Each of the 14 crystals that contain indium in the table was calculated with r2SCAN in VASP, and the table gives the resulting mean nearest-neighbour distance and band gap.

| crystal | structure | mean nearest-neighbour distance (Å) | band gap (eV) |
|---|---|---|---|
| In2Sn2O7 | Fd-3m | 2.09 | 1.1 |
| GaInAsP | P222_1 | 2.46 | 0.8 |
| ScTa2InO8 | Cm | 1.96 | 3.5 |
| InAs | P4/mmm | 2.85 | 0.0 |
| Al2In4Sb3N3 | Cm | 2.25 | 0.0 |
| Sr4InBi | P4mm | 3.39 | 0.0 |
| In2Au2SnSb | Pmm2 | 2.87 | 0.0 |
| In4Au3Sn | P4mm | 3.01 | 0.0 |
| InAuTe2 | I-42d | 2.76 | 0.0 |
| Mg3Sc2Al3InO12 | Cm | 1.93 | 4.4 |
| ZnIn2O4 | Pnma | 2.00 | 1.2 |
| In2Cu9Sn | P-3m1 | 2.69 | 0.0 |
| AlIn4Sb5 | Imm2 | 2.77 | 0.4 |
| MgIn4CdTe8 | F-43m | 2.88 | 0.5 |

The largest mean nearest-neighbour distance in the table belongs to Sr4InBi (3.39 Å), the smallest to Mg3Sc2Al3InO12 (1.93 Å). In most pairs of crystals, the one with the larger band gap has the smaller mean nearest-neighbour distance. The tendency does not hold for MgIn4CdTe8 and Al2In4Sb3N3. Although the band gap of MgIn4CdTe8 is larger (0.5 eV compared with 0.0 eV), its mean nearest-neighbour distance of 2.88 Å is larger than the 2.25 Å of Al2In4Sb3N3.